In this example, VASP and LAK were used to calculate the effective electron mass, minimum direct gap and effective hole mass for 8 crystals of space group R3m that contain nitrogen, and the results are collected in the table below. These calculations start from structures that had already been relaxed with PBEsol. Keep in mind that the mean atomic mass needs no calculation of this kind, since the formula already fixes it.

| crystal | electron mass (mₑ) | minimum direct gap (eV) | mean atomic mass (u) | hole mass (mₑ) |
|---|---|---|---|---|
| B2PN | 0.42 | 1.77 | 17 | 0.3 |
| Y2ScInN4 | 0.42 | 2.09 | 49 | 0.5 |
| InAlN2 | 0.19 | 1.58 | 42 | 0.5 |
| Sc2AlIn2N5 | 0.51 | 2.28 | 42 | 0.6 |
| Y2AlInN4 | 0.43 | 2.00 | 47 | 0.7 |
| Y2GaInN4 | 0.40 | 1.92 | 52 | 0.7 |
| YAl2InN4 | 0.55 | 2.55 | 39 | 0.7 |
| ScInN2 | 0.24 | 2.05 | 47 | 1.0 |

One trend stands out: when the effective electron mass is larger, the minimum direct gap is in most cases larger too. Not every pair follows it. Compare B2PN and ScInN2: the effective electron mass of B2PN is 0.42 mₑ, that of ScInN2 is 0.24 mₑ, but for the minimum direct gap we find 1.77 eV for B2PN and 2.05 eV for ScInN2, so the minimum direct gap of B2PN is smaller. Keep in mind that these calculations say nothing about whether every crystal here can actually be made. Some are known only on paper.